Calculated effective electron mass and minimum direct gap of crystals of space group Cm

We calculate the effective electron mass and minimum direct gap of 21 crystals of space group Cm with LDA, using SIESTA, and collect the results in the table below. We first relax all structures with r2SCAN and then run the calculations on them. The column for the mean atomic mass follows from each formula and needs no calculation.

<table>
<tr><th>crystal</th><th>electron mass (mₑ)</th><th>minimum direct gap (eV)</th><th>mean atomic mass (u)</th></tr>
<tr><td>NaGaHg2Se3S</td><td>0.07</td><td>0.4</td><td>95.36</td></tr>
<tr><td>Ge8Te5Se3</td><td>0.31</td><td>0.5</td><td>91.00</td></tr>
<tr><td>Al4Ga2Sb5As</td><td>0.06</td><td>0.4</td><td>77.59</td></tr>
<tr><td>Al3InSe6</td><td>0.11</td><td>0.6</td><td>66.96</td></tr>
<tr><td>Si3Ge11</td><td>0.13</td><td>0.5</td><td>63.08</td></tr>
<tr><td>Zn2SeS</td><td>0.13</td><td>1.7</td><td>60.45</td></tr>
<tr><td>Y2GaIn3N6</td><td>0.24</td><td>1.2</td><td>56.34</td></tr>
<tr><td>Y2AlIn3N6</td><td>0.09</td><td>0.5</td><td>52.77</td></tr>
<tr><td>Y2In3BN6</td><td>0.23</td><td>0.9</td><td>51.43</td></tr>
<tr><td>Mg2GePbO4</td><td>1.44</td><td>1.7</td><td>49.05</td></tr>
<tr><td>MgGe2SnN4</td><td>0.53</td><td>1.5</td><td>43.04</td></tr>
<tr><td>AlGaIn2O6</td><td>0.23</td><td>1.9</td><td>42.23</td></tr>
<tr><td>Mg2SeS</td><td>0.21</td><td>2.8</td><td>39.91</td></tr>
<tr><td>Al3InS6</td><td>0.56</td><td>1.1</td><td>38.81</td></tr>
<tr><td>AlGa2InO6</td><td>0.25</td><td>2.0</td><td>37.72</td></tr>
<tr><td>MgSiGeSnN4</td><td>0.53</td><td>1.5</td><td>37.47</td></tr>
<tr><td>Al3In2BN6</td><td>0.27</td><td>1.7</td><td>33.79</td></tr>
<tr><td>GaAlN2</td><td>0.25</td><td>3.1</td><td>31.18</td></tr>
<tr><td>Al3InO6</td><td>0.35</td><td>3.4</td><td>29.18</td></tr>
<tr><td>Al2Ga2SiO8</td><td>0.37</td><td>3.4</td><td>26.88</td></tr>
<tr><td>GaInH6N2F6</td><td>0.56</td><td>4.7</td><td>20.79</td></tr>
</table>

Going down the group in the series Al3InO6 3.4 eV, Al3InS6 1.1 eV, Al3InSe6 0.6 eV, we see the minimum direct gap decrease step by step. In most cases a higher mean atomic mass comes with a smaller minimum direct gap. A case that does not fit is the comparison of Zn2SeS (mean atomic mass 60.45 u, minimum direct gap 1.7 eV) with Al3InS6 (mean atomic mass 38.81 u, minimum direct gap 1.1 eV), where the higher mean atomic mass is accompanied by a larger minimum direct gap.